Results for films that contain oxygen: electron affinity, minimum direct gap and ionisation energy

This table collects the electron affinity, minimum direct gap and ionisation energy of 11 films that contain oxygen. Each value was calculated in VASP with revTPSS. The crystal structures used in these calculations had previously been relaxed with PBEsol.

| crystal | crystal structure | film | electron affinity (eV) | minimum direct gap (eV) | ionisation energy (eV) |
|---|---|---|---|---|---|
| SiO2(0001) | P3_121 | 9.1 Å | 4.446 | 4.01 | 8.4 |
| YTaO4(010) | P2_1/c | 9.9 Å | 3.631 | 3.73 | 7.4 |
| CaSb2O6(11-20) | P-31m | 5.3 Å | 5.223 | 2.10 | 7.3 |
| HfO2(100) | Pca2_1 | 10.4 Å | 2.780 | 4.38 | 7.2 |
| SnSiO4(010) | Cmmm | 16.1 Å | 5.498 | 1.73 | 7.1 |
| TaAlO4(010) | C2/c | 15.0 Å | 3.842 | 3.20 | 7.0 |
| LiNbO3(11-20) | R3c | 10.3 Å | 3.740 | 3.19 | 6.9 |
| GaHO2(010) | Pnma | 7.4 Å | 3.868 | 2.77 | 6.6 |
| SnO2(001) | rutile | 8.0 Å | 5.696 | 0.73 | 6.4 |
| ZnSn2O5(001) | Cmcm | 5.1 Å | 5.757 | 0.27 | 6.0 |
| BaZnSO(100) | Cmcm | 5.9 Å | 2.334 | 2.26 | 4.6 |

The largest minimum direct gap in the table belongs to HfO2(100) (4.38 eV), the smallest to ZnSn2O5(001) (0.27 eV). In general, a larger minimum direct gap goes with a smaller electron affinity, although the trend is not strict. The trend does not hold for SiO2(0001) and BaZnSO(100). Although the minimum direct gap of SiO2(0001) is larger, at 4.01 eV compared with 2.26 eV, its electron affinity is larger: 4.446 eV against 2.334 eV. Splitting the table by whether the crystals contain tin gives a mean minimum direct gap of 0.91 eV for those 3 and 3.21 eV for the rest.